Calculated values of formation energy and band gap are given below for 10 crystals that contain tellurium. All were obtained with PW91 using GPAW 26.7.0. Measured band gaps are usually larger than those calculated with PW91.

| crystal | structure | formation energy (eV/atom) | band gap (eV) |
|---|---|---|---|
| NbTe4 | P4/mcc | −0.326 | 0.0 |
| InAuTe2 | R3m | −0.231 | 0.0 |
| YTe | NiAs type | −1.369 | 0.0 |
| Cu2HgSiTe4 | I-42m | −0.130 | 0.0 |
| ScTe | NiAs type | −1.200 | 0.0 |
| MoTeO6 | P4mm | −1.352 | 0.3 |
| HfSnTe2Se2 | C2 | −0.458 | 0.4 |
| PbTe | rock salt | −0.409 | 0.8 |
| Na2YTe2F | Cmmm | −1.702 | 1.0 |
| ZnHgSiTe4 | I-4 | −0.202 | 1.1 |

No clear relation between the band gap and the formation energy is apparent in this table.